Listed below are 11 crystals that contain fluorine. For each, the minimum direct gap, density and formation energy were obtained by calculation with PBE+D3(BJ) in the unnamed plane-wave code.

<table>
<tr><th>crystal</th><th>minimum direct gap (eV)</th><th>density (g/cm³)</th><th>formation energy (eV/atom)</th></tr>
<tr><td>Ta2PdP3F3 (Cm)</td><td>0.325</td><td>7.15</td><td>-1.1257</td></tr>
<tr><td>Ta2NiP3F3 (Cm)</td><td>0.333</td><td>6.57</td><td>-1.1064</td></tr>
<tr><td>AuBiF4 (Cmmm)</td><td>0.550</td><td>6.84</td><td>-1.5258</td></tr>
<tr><td>Ta2PtP3F3 (Cm)</td><td>0.645</td><td>8.12</td><td>-1.1651</td></tr>
<tr><td>MgHgH3F (Amm2)</td><td>0.727</td><td>5.73</td><td>-0.5288</td></tr>
<tr><td>AlAuF4 (Cmmm)</td><td>0.816</td><td>5.76</td><td>-2.3011</td></tr>
<tr><td>ScAuF4 (Cmmm)</td><td>1.004</td><td>5.27</td><td>-2.5620</td></tr>
<tr><td>ZnSnF6 (Pm)</td><td>1.891</td><td>4.65</td><td>-2.2723</td></tr>
<tr><td>GePbF8 (C2/m)</td><td>2.336</td><td>5.07</td><td>-2.0375</td></tr>
<tr><td>ZrHfF8 (P2)</td><td>5.788</td><td>5.56</td><td>-3.6550</td></tr>
<tr><td>ZrHfF8 (C222)</td><td>5.788</td><td>5.56</td><td>-3.6550</td></tr>
</table>

A larger minimum direct gap goes, as a rule, with a lower formation energy. A counterexample is provided by MgHgH3F and Ta2PdP3F3. The minimum direct gap is 0.727 eV for MgHgH3F and 0.325 eV for Ta2PdP3F3, so that of MgHgH3F is larger. The formation energy is -0.5288 eV/atom for MgHgH3F and -1.1257 eV/atom for Ta2PdP3F3, so that of MgHgH3F is higher. The tendency is also violated by GePbF8 relative to AlAuF4. With 2.336 eV, the minimum direct gap of GePbF8 is larger than the 0.816 eV of AlAuF4, whereas the formation energy of GePbF8 is higher, at -2.0375 eV/atom against -2.3011 eV/atom. The 3 crystals that contain phosphorus have a mean minimum direct gap of 0.434 eV. For the remaining crystals the mean is 2.362 eV. The series Ta2NiP3F3 0.333 eV, Ta2PdP3F3 0.325 eV, Ta2PtP3F3 0.645 eV differs in one element only, taken from successive periods of the same group. The minimum direct gap is not monotonic along it.